**Results for crystals of space group P2_1/c that contain carbon: density, maximum zone-centre phonon frequency without LO shift, minimum optical phonon frequency and effective electron mass**

The table below gives the density, maximum zone-centre phonon frequency without LO shift, minimum optical phonon frequency and effective electron mass of 6 crystals of space group P2_1/c that contain carbon. All values were calculated with r2SCAN+D3(BJ) in the unnamed plane-wave code.

\begin{tabular}{lrrrr}
\hline
crystal & density (g/cm³) & max. phonon at Γ, no LO shift (cm⁻¹) & min. optical phonon at Γ (cm⁻¹) & electron mass (mₑ) \\
\hline
C5Br4 & 3.3 & 1529.2 & 18 & 1.66 \\
CdH6C2 & 2.6 & 3129.1 & 24 & 0.99 \\
H3CF & 1.3 & 3163.8 & -63 & 1.07 \\
H4C5 & 1.3 & 3190.4 & 62 & 3.47 \\
HC5SIO & 2.7 & 3200.4 & 12 & 2.70 \\
H3C8NOF2 & 1.8 & 3454.1 & 43 & 4.09 \\
\hline
\end{tabular}

The largest effective electron mass in the table belongs to H3C8NOF2, at 4.09 mₑ. The smallest belongs to CdH6C2, at 0.99 mₑ. On the whole, a larger effective electron mass goes together with a higher maximum zone-centre phonon frequency without LO shift in this table. One exception is C5Br4. Its effective electron mass is larger than that of CdH6C2 (1.66 mₑ against 0.99 mₑ), and still its maximum zone-centre phonon frequency without LO shift, at 1529.2 cm⁻¹, is lower than that of CdH6C2, at 3129.1 cm⁻¹. By convention, imaginary phonon frequencies are listed in the table as negative numbers. Any such entry indicates that the structure, as built here, is not stable.